## Surface energy, mean nearest-neighbour distance and work function for a set of films that contain silicon

The table below gives calculated values of the surface energy, mean nearest-neighbour distance and work function for 11 films that contain silicon. All calculations used PBE as implemented in GPAW 26.7.0.

```
crystal        crystal structure    film  surface energy (J/m²)  mean nearest-neighbour distance (Å)  work function (eV)
SiC(001)               rock salt   8.1 Å                    1.3                               2.0286               4.683
YPt2Si2(100)              P4/nmm   8.4 Å                    1.3                               2.5348               4.295
SrSi(001)                   Cmcm   6.1 Å                    0.7                               2.8201               3.000
ZrNiSi2(100)              Pmn2_1   5.8 Å                    1.4                               2.4531               4.135
LaPt2Si2(100)             P4/nmm   8.6 Å                    1.1                               2.5796               3.995
RuSi(001)                  P2_13   9.5 Å                    2.1                               2.4228               4.590
Pt2SiGe(010)              P2_1/m   5.5 Å                    1.2                               2.4302               4.728
TiNbSi4(110)                F222   6.3 Å                    2.4                               2.4586               4.161
TiTaSi2(100)                Cmmm  10.7 Å                    2.0                               2.5801               4.090
Si2PbC3(100)                Imm2   4.9 Å                    1.8                               1.8345               4.541
PdSi(001)                 P4/nmm  15.1 Å                    0.9                               2.4678               4.212
```

There is a clear tendency for the mean nearest-neighbour distance to be smaller in crystals whose work function is larger. Exceptions do occur. YPt2Si2(100) has a larger work function than ZrNiSi2(100) (4.295 eV against 4.135 eV), yet its mean nearest-neighbour distance is larger (2.5348 Å against 2.4531 Å). RuSi(001) and Si2PbC3(100) have nearly the same work function (4.590 eV and 4.541 eV) but clearly different mean nearest-neighbour distances (2.4228 Å and 1.8345 Å).